The table below lists the Poisson's ratio and maximum zone-centre phonon frequency without LO shift of 16 crystals that contain copper. All values were calculated with PET-MAD-S 1.6 in UPET 0.3.1.

| crystal | structure | Poisson's ratio | max. phonon at Γ, no LO shift (cm⁻¹) |
|---|---|---|---|
| Al4Cu4Se7S | Imm2 | 0.315 | 400.6 |
| MgCu2Se2 | P-4m2 | 0.322 | 288.2 |
| InCuAu2 | Heusler | 0.471 | 136.2 |
| CuAu2Sn3 | C2/m | 0.361 | 203.8 |
| MgCu5Se3S3 | P3m1 | 0.390 | 379.2 |
| InCuSe2 | P-4m2 | 0.339 | 204.7 |
| AlInCu2SeS3 | P1 | 0.333 | 414.1 |
| RbCu4Te3 | P4/mmm | 0.390 | 166.8 |
| Cu2TeS | I-42d | 0.443 | 321.0 |
| Tl2CuAgTe4 | I-4 | 0.355 | 168.6 |
| CuAgHgGeS4 | I-4 | 0.356 | 346.6 |
| Y4Zn2CuIr | R-3m | 0.294 | 175.9 |
| ScAlCu2SeS3 | P1 | 0.373 | 426.6 |
| NaCuSi | P6_3/mmc | 0.333 | 362.3 |
| InCuAu | Imma | 0.389 | 249.5 |
| LiCuAu | Imma | 0.281 | 311.2 |

In these data, the maximum zone-centre phonon frequency without LO shift and the Poisson's ratio appear unrelated. Averaged over the 3 crystals that contain tellurium, the Poisson's ratio is 0.396. For the remaining crystals the mean is 0.351. The Poisson's ratio ranges from 0.281 for LiCuAu to 0.471 for InCuAu2.